**Table of density and mean nearest-neighbour distance for crystals that contain silicon**

For 10 crystals that contain silicon, the table gives the density and mean nearest-neighbour distance as calculated with PBEsol in VASP.

\begin{tabular}{lrrr}
\hline
crystal & structure & density (g/cm³) & mean nearest-neighbour distance (Å) \\
\hline
CoNiPtSi6 & Imm2 & 6.5 & 2.3262 \\
PtRuSiGe & Pm & 11.3 & 2.4439 \\
Hf3SiO8 & Pmmm & 9.6 & 2.0570 \\
VW2Si6 & C2/m & 8.3 & 2.5635 \\
W3MoSi8 & P2/m & 9.0 & 2.5913 \\
Si3Sn3N8 & R3 & 5.4 & 1.8061 \\
Si3Ge5 & P1 & 4.7 & 2.3965 \\
ZrHfSi2 & Pmm2 & 7.7 & 2.6132 \\
Ni4SiGe & P-6 & 8.3 & 2.3348 \\
SiGe3 & P6\_3mc & 4.7 & 2.4065 \\
\hline
\end{tabular}

Sorting by mean nearest-neighbour distance does not bring the density values into any clear order.